Below are 19 crystals that contain indium with their minimum direct gap, mean nearest-neighbour distance and formation energy, all computed at the WC level using SIESTA.

| crystal | structure | minimum direct gap (eV) | mean nearest-neighbour distance (Å) | formation energy (eV/atom) |
|---|---|---|---|---|
| Al4In2As3P3 | Cm | 1.5 | 2.4329 | -0.415 |
| AlInAs2 | R3m | 0.5 | 2.5136 | -0.326 |
| AlIn6As3P4 | R3m | 0.2 | 2.5425 | -0.231 |
| LuInO3 | C2/m | 2.3 | 2.1286 | -2.555 |
| InCdS2Cl | P2/m | 0.8 | 2.5664 | -0.635 |
| ScAlIn2O6 | R3 | 2.8 | 1.9951 | -2.574 |
| Na2InCl3 | P-3m1 | 3.0 | 2.8776 | -1.602 |
| InF3 | Fm-3m | 1.3 | 2.3462 | -2.123 |
| GaIn3P4 | Pmm2 | 0.7 | 2.4699 | -0.234 |
| ScIn5N6 | P31m | 0.7 | 2.1393 | -0.441 |
| MgIn2S4 | spinel | 1.7 | 2.5276 | -0.906 |
| Ga2In2AsP3 | Pmm2 | 0.6 | 2.4436 | -0.263 |
| In6AsP5 | C222 | 0.4 | 2.5703 | -0.200 |
| GaInAsP | Pmm2 | 0.2 | 2.4680 | -0.258 |
| GaIn3P4 | P-43m | 0.8 | 2.4609 | -0.233 |
| In4AsP3 | Pm | 0.4 | 2.5669 | -0.185 |
| InTlS2 | I4/mcm | 0.7 | 2.7203 | -0.563 |
| Ga5InN6 | Cm | 1.2 | 1.9686 | -0.633 |
| In2BrCl | R-3m | 1.0 | 3.1679 | -0.838 |

Taken as a group, the 7 crystals that contain arsenic have a mean minimum direct gap of 0.5 eV, while the others have one of 1.4 eV. Broadly, a larger minimum direct gap goes with a lower formation energy in this set.

Despite a minimum direct gap of 1.5 eV, larger than the 0.8 eV of InCdS2Cl, Al4In2As3P3 has a formation energy of -0.415 eV/atom, which is higher than the -0.635 eV/atom of InCdS2Cl. Another exception is GaIn3P4 (P-43m). Compared with AlInAs2, it has a larger minimum direct gap, 0.8 eV against 0.5 eV, yet a formation energy that is higher, -0.233 eV/atom against -0.326 eV/atom.